Using SIESTA with LDA+U, we computed the maximum atomic spin moment and band gap of 19 crystals that contain oxygen, and the table reports the results. The crystal structures had been relaxed with PBEsol before these calculations. The mean atomic mass needs no calculation, since it follows from the chemical formula alone.

```
crystal,structure,max. spin moment of an atom (μB),mean atomic mass (u),band gap (eV)
CuSiO3,R32,0.561,27.93,0.000
NiWO4,P2/c,1.651,51.09,1.600
NiCO3,R-3c,1.667,23.74,3.573
Ni3P2O8,P2_1/c,1.726,28.16,3.202
Ba3VMnO8,R3m,1.823,49.68,1.751
VMnPb3O8,R3m,1.859,65.81,1.191
CoCO3,R-3c,2.630,23.79,1.910
Ca3VO4,Pm-3m,2.720,29.40,2.700
NaCrO2,C2/m,2.734,26.75,2.456
CrAuO2,C2/m,2.736,70.24,1.037
Ca2TiMnO6,P4/mmm,2.752,27.90,0.200
Sr2TiMnO6,P4/mmm,2.790,37.40,0.000
KCoO2,P4/nmm,2.866,32.51,1.393
ZnCr2O4,spinel,2.928,33.34,2.458
BaMnO3,P6_3mc,2.952,48.05,1.400
MnCuO2,P-1,3.735,37.62,1.021
VMnCuO4,Cmcm,4.465,33.35,1.084
MnCO3,R-3c,4.609,22.99,3.645
MnSO4,Cmcm,4.649,25.17,3.636
```

Among these crystals, MnSO4 has the largest maximum atomic spin moment, 4.649 μB, and CuSiO3 the smallest, 0.561 μB. The data give no clear sign that the maximum atomic spin moment depends on the mean atomic mass. The 3 crystals that contain nickel have a mean maximum atomic spin moment of 1.681 μB, the others one of 2.926 μB. Although the mean atomic mass of CuSiO3 (27.93 u) is close to that of Ca2TiMnO6 (27.90 u), their maximum atomic spin moments differ clearly, at 0.561 μB and 2.752 μB.